This table holds calculated minimum direct gaps for 21 crystals that contain arsenic. The method was PBEsol, and the program was GPAW. Structures come from an earlier relaxation with PBE. Mean atomic mass comes from the formula, not from the calculations.

```
crystal         structure  mean atomic mass (u)  minimum direct gap (eV)
Mg2As2O7             C2/m                  28.2                      3.0
Al3BiAs2O12            C2                  35.1                      1.8
LiMgAs       half-Heusler                  35.4                      1.5
YAsO4            I4_1/amd                  38.0                      3.6
Al2AsP                R3m                  40.0                      2.0
Al2GaAsP2            Imm2                  43.4                      1.5
Al3As2P             I-4m2                  43.6                      1.8
ScAl2BAs4            P3m1                  51.2                      0.2
Al3SbAsP             P3m1                  51.4                      0.5
Na2Ca2SbAs           P4mm                  53.8                      1.1
Cs3As5O9             P31m                  54.0                      3.1
AlGa3As2P2           Pmm2                  56.0                      1.1
GaAl3As4            P-43m                  56.3                      1.1
GaBAs2                R3m                  57.6                      0.2
AlGa2As2P            Imm2                  57.9                      0.9
Ga2AsP              P-4m2                  61.3                      0.8
BaMg2As2            P-3m1                  67.2                      1.3
FeAs2                Pnnm                  68.6                      0.4
Ga6As5P                Cm                  68.7                      0.4
Ga8As7P                Cm                  69.6                      0.3
AlGaInAs3            Imm2                  72.7                      0.2
```

The mean atomic mass hardly separates Na2Ca2SbAs (53.8 u) from Cs3As5O9 (54.0 u). The minimum direct gap does, at 1.1 eV and 3.1 eV. A higher mean atomic mass usually goes with a smaller minimum direct gap in this table.

Not all pairs follow the trend. BaMg2As2 has a higher mean atomic mass than ScAl2BAs4 (67.2 u vs. 51.2 u). Its minimum direct gap is larger, though: 1.3 eV vs. 0.2 eV. The 4 crystals that contain oxygen have a mean minimum direct gap of 2.9 eV. The rest average 0.9 eV.